The following table collects calculated values of the outward shift of the neighbours, defect formation energy and maximum shift of a host atom for 10 point defects in crystals that contain nitrogen. Each value was obtained with PBE, as implemented in Quantum ESPRESSO.

```
crystal     crystal structure                                                                 defect  mean outward shift of neighbours (Å)  defect formation energy (eV)  max. shift of a host atom (Å)
ScInN2                   R-3m   Sc vacancy, +2% biaxial strain in the (0001) plane, cell of 27 atoms                                  0.20                         8.416                            0.2
Si3N4                    P31c                              N vacancy (site 3 of 4), cell of 27 atoms                                 -0.08                         5.156                            0.2
ScAlN2                   P3m1                    N vacancy (next to 3 Al and 1 Sc), cell of 35 atoms                                  0.05                         4.546                            0.1
Si5GeN8                  R-3m                    N vacancy (next to 1 Ge and 3 Si), cell of 27 atoms                                 -0.01                         3.957                            0.2
GaN                  wurtzite  N vacancy, +3.6% biaxial strain in the (0001) plane, cell of 35 atoms                                 -0.01                         3.390                            0.1
Li16Nb2N8O                R-3                    Li vacancy (next to 5 Li and 4 N), cell of 26 atoms                                 -0.07                         2.617                            0.3
Ga4As3N                 P-43m                                           Ga vacancy, cell of 31 atoms                                  0.38                         2.273                            0.4
YSc4N5                   Immm                       Y-on-Sc antisite (site 1 of 2), cell of 30 atoms                                  0.07                         0.643                            0.1
CrN                    I4/mmm                                            N vacancy, cell of 31 atoms                                  0.01                         0.327                            0.0
YSc2InN4                  R3m                                     Sc-on-Y antisite, cell of 32 atoms                                 -0.07                        -0.399                            0.1
```

The outward shift of the neighbours does not follow the maximum shift of a host atom in any evident way. The outward shift of the neighbours ranges from -0.08 Å for the N vacancy in Si3N4 to 0.38 Å for the Ga vacancy in Ga4As3N.

The defects are neutral. Their energies refer to atoms exchanged with the pure elements.